For this exercise we calculated the volume per atom and density of 9 crystals of space group R-3 with SevenNet-0, using SevenNet, and collected the results in the table. The mean atomic mass in the table is not a result of the calculations. It follows from the formula alone.

```
crystal   volume per atom (Å³)  density (g/cm³)  mean atomic mass (u)
Li8TiO6                   8.54             2.58                    13
Li8ZrO6                   9.23             2.91                    16
CaMnC2O6                 11.71             3.05                    22
Li8HfO6                   9.09             4.02                    22
CaCdC2O6                 12.39             3.65                    27
TiMnO3                   11.25             4.45                    30
Y2AlGaO6                 10.92             5.63                    37
YCu3Se3                  20.03             6.12                    74
Y3Au4                    22.89            10.93                   151
```

Compare the mean atomic mass with the volume per atom: where one is higher, the other is usually larger too. Compare Y2AlGaO6 with CaMnC2O6. Although Y2AlGaO6 has the higher mean atomic mass of the two (37 u against 22 u), its volume per atom of 10.92 Å³ is smaller than the 11.71 Å³ of CaMnC2O6. Among the crystals that contain yttrium, 3 in number, the volume per atom averages 17.95 Å³. The other crystals average 10.37 Å³. The volume per atom is largest for Y3Au4, at 22.89 Å³, and smallest for Li8TiO6, at 8.54 Å³.